### Crystals that contain zinc: effective hole mass and effective electron mass

For 10 crystals that contain zinc we calculated the effective hole mass and effective electron mass with PBEsol in VASP, and the results are gathered in the table below.

```json
[
  {"crystal": "MgZnRh4O8", "structure": "F-43m", "hole mass (mₑ)": 2.425, "electron mass (mₑ)": 0.53},
  {"crystal": "Mg3ZnSi2Ge2O12", "structure": "P1", "hole mass (mₑ)": 2.388, "electron mass (mₑ)": 0.39},
  {"crystal": "ZnO", "structure": "P6_3/mmc", "hole mass (mₑ)": 1.075, "electron mass (mₑ)": 0.16},
  {"crystal": "CaZnS2", "structure": "Pmmn", "hole mass (mₑ)": 0.468, "electron mass (mₑ)": 0.48},
  {"crystal": "Zn3HgS4", "structure": "P6_3mc", "hole mass (mₑ)": 0.342, "electron mass (mₑ)": 0.13},
  {"crystal": "Zn2Be3Cd2Te7", "structure": "R3m", "hole mass (mₑ)": 0.339, "electron mass (mₑ)": 0.13},
  {"crystal": "MgZnSeS", "structure": "R3m", "hole mass (mₑ)": 0.319, "electron mass (mₑ)": 0.15},
  {"crystal": "MgZnCdTeSe2", "structure": "Cmc2_1", "hole mass (mₑ)": 0.282, "electron mass (mₑ)": 0.11},
  {"crystal": "MgZnTeSe", "structure": "R3m", "hole mass (mₑ)": 0.248, "electron mass (mₑ)": 0.13},
  {"crystal": "ZnCdTeSe", "structure": "P-4m2", "hole mass (mₑ)": 0.150, "electron mass (mₑ)": 0.06}
]
```

As a rule of thumb for this table, a larger effective electron mass goes along with a larger effective hole mass, though not in every case. One exception to this is MgZnSeS, which has a larger effective electron mass than Zn3HgS4 (0.15 mₑ against 0.13 mₑ), yet its effective hole mass of 0.319 mₑ is smaller than the 0.342 mₑ of Zn3HgS4. Taken as a group, the 3 crystals that contain oxygen have a mean effective hole mass of 1.963 mₑ, the others one of 0.307 mₑ. The effective hole mass ranges from 0.150 mₑ for ZnCdTeSe up to 2.425 mₑ for MgZnRh4O8.